Results for films with (10-10) faces: work function and density of states near the Fermi level

Calculated values of work function and density of states near the Fermi level are reported here for 11 films with (10-10) faces. All calculations used PBEsol as implemented in Quantum ESPRESSO. All structures were first relaxed with PBE and then used as input.

| crystal | crystal structure | film | work function (eV) | DOS within 0.2 eV of the Fermi level (states/eV per atom) |
|---|---|---|---|---|
| Pd3Te4I2(10-10) | – | 11 Å, I at the surface | 5.20 | 0.3 |
| AgAu(10-10) | R-3m | 6.8 Å | 4.92 | 0.3 |
| Cr3Ge3Te4S2(10-10) | – | 11 Å, S at the surface | 4.65 | 0.4 |
| CrGeTe2(10-10) | – | 11 Å, Te at the surface | 4.44 | 0.4 |
| NbCo3(10-10) | P6_3/mmc | 9.0 Å | 4.34 | 1.5 |
| ZrN(10-10) | NiAs type | 11.1 Å | 4.03 | 0.4 |
| TaN(10-10) | P-62m | 15.1 Å | 3.91 | 0.4 |
| InW2N3(10-10) | – | 8 Å, In at the surface | 3.77 | 0.4 |
| NbN(10-10) | – | 8 Å, Nb at the surface | 3.71 | 0.5 |
| Sc(10-10) | hcp | 11.5 Å | 3.57 | 2.0 |
| Nb2C(10-10) | – | 8 Å, Nb at the surface | 3.38 | 0.9 |

- Density of states near the Fermi level and work function tend to move in opposite directions here. Crystals with a higher density of states near the Fermi level mostly show a smaller work function.
- The tendency does not hold for NbCo3(10-10) compared with InW2N3(10-10). With density of states near the Fermi level values of 1.5 states/eV per atom and 0.4 states/eV per atom, their work functions are 4.34 eV and 3.77 eV, so the work function of NbCo3(10-10) is larger.
- Of the crystals listed, 3 contain tellurium. Their mean work function is 4.76 eV, against 3.95 eV for the others.
- Of all entries, Pd3Te4I2(10-10) shows the largest work function (5.20 eV) and Nb2C(10-10) the smallest (3.38 eV).